Results for films that contain carbon: surface energy, ionisation energy and electron affinity

We ran PBEsol calculations in GPAW 26.7.0 for 9 films that contain carbon, and the table gives their surface energy, ionisation energy and electron affinity.

```
crystal           crystal structure   film  surface energy (J/m²)  ionisation energy (eV)  electron affinity (eV)
Rb4PdPtC4(11-20)              P-3m1  8.0 Å                   0.37                    2.61                    1.83
LaLuCO(11-20)                   R3m  3.6 Å                   1.12                    2.48                    2.09
Y2H2C(11-20)                  P-3m1  7.3 Å                   1.56                    2.43                    2.37
Ti2CO2(100)                   I-4m2  9.8 Å                   1.04                    4.36                    4.19
Ge7C(010)                        Cm  3.8 Å                   0.73                    4.92                    4.28
Si5Ge4C(100)                   Imm2  3.7 Å                   0.92                    5.06                    4.37
SiGe6C(11-20)                  P3m1  9.5 Å                   0.76                    4.49                    4.47
Si3C(11-20)                    P3m1  6.8 Å                   0.79                    4.73                    4.58
MoSiC2(11-20)                P6_3mc  6.2 Å                   2.06                    4.82                    4.80
```

The electron affinity ranges from 1.83 eV for Rb4PdPtC4(11-20) up to 4.80 eV for MoSiC2(11-20). The electron affinity and the ionisation energy tend to rise together: a larger electron affinity usually comes with a higher ionisation energy. An exception appears with Y2H2C(11-20) (electron affinity 2.37 eV, ionisation energy 2.43 eV) and Rb4PdPtC4(11-20) (electron affinity 1.83 eV, ionisation energy 2.61 eV): the crystal with the larger electron affinity, Y2H2C(11-20), has the lower ionisation energy. Likewise, SiGe6C(11-20) has a larger electron affinity than Ge7C(010) (4.47 eV and 4.28 eV), but the ionisation energy of SiGe6C(11-20) is lower, at 4.49 eV for SiGe6C(11-20) against 4.92 eV for Ge7C(010).